Comparing mean nearest-neighbour distance and surface energy across films with (110) faces that contain phosphorus

Each row of the table is one of 8 films with (110) faces that contain phosphorus. The columns hold mean nearest-neighbour distance and surface energy, and these were computed in UPET 0.3.1 with PET-OMAD-S.

```
crystal,crystal structure,film,mean nearest-neighbour distance (Å),surface energy (J/m²)
InP(110),zinc blende,4.2 Å,2.4890,0.59
LiZnP(110),half-Heusler,10.2 Å,2.4112,0.71
CdSiP2(110),I-42d,6.0 Å,2.2820,0.83
GaP(110),zinc blende,9.6 Å,2.3332,0.88
AlPO4(110),C222_1,10.2 Å,1.5800,0.90
CuPN2(110),I-42d,9.3 Å,1.7162,1.57
NbP(110),I4_1md,7.1 Å,2.4542,2.39
TaP(110),I4_1md,7.0 Å,2.4517,2.59
```

The mean nearest-neighbour distance and the surface energy show no clear relation in this table. For the surface energy, the two ends of the range are TaP(110) and InP(110). TaP(110) sits at the top with 2.59 J/m², and InP(110) sits at the bottom with 0.59 J/m². The mean nearest-neighbour distance alone does not fix the surface energy. InP(110) and NbP(110) have a similar mean nearest-neighbour distance, 2.4890 Å and 2.4542 Å, and still a clearly different surface energy, 0.59 J/m² and 2.39 J/m².